The table lists the minimum direct gaps of 9 crystals that contain sodium, calculated with WC in ABINIT 10.8.3. Structural relaxation preceded these calculations and was performed with PBEsol. The mean atomic mass given in the table derives from the formula alone.

```
crystal,structure,minimum direct gap (eV),mean atomic mass (u)
NaInW2O8,P2,3.044,53
Ba2NaBrO6,Fm-3m,0.797,47
NaCNO,R3m,4.704,16
NaLi2Sb,Heusler,1.728,40
Cs2NaScBr6,Fm-3m,3.167,81
Ba2NaIO6,Fm-3m,2.330,52
Ba2NaClO6,Fm-3m,0.924,43
Cs2NaScI6,Fm-3m,2.234,110
Cs2NaScCl6,Fm-3m,3.970,55
```

NaCNO has the largest minimum direct gap in the table, 4.704 eV. The smallest value, 0.797 eV, belongs to Ba2NaBrO6. The minimum direct gap does not vary in any consistent way with the mean atomic mass among these crystals. Averaged over the 3 crystals that contain barium, the minimum direct gap is 1.350 eV. Over the other crystals it is 3.141 eV.